# Crystals that contain tin: band gaps

The table gives calculated band gaps for 9 crystals that contain tin. The calculations were done in VASP at the SCAN level. Before these calculations, the crystal structures had been relaxed with PBEsol. The mean atomic mass in the table is not a calculated result, since it follows directly from the formula.

```
crystal             mean atomic mass (u)  band gap (eV)
BaTi2SnO6 (Fm-3m)                   44.8           1.84
Si14SnC (P-42m)                     32.7           0.32
Co2Sn3 (P-4c2)                      94.8           0.00
Si7Sn (P-4m2)                       39.4           0.49
HfTiNi2Sn2 (P-4m2)                  96.9           0.50
Hf3Sn3N8 (R-3m)                     71.7           0.54
Si9SnC2 (Cm)                        33.0           0.00
Cu3Ag3Sn2 (Pm)                      94.0           0.00
SnS (Pnma)                          75.4           0.76
```

Comparing the mean atomic mass with the band gap does not show a clear pattern for these crystals.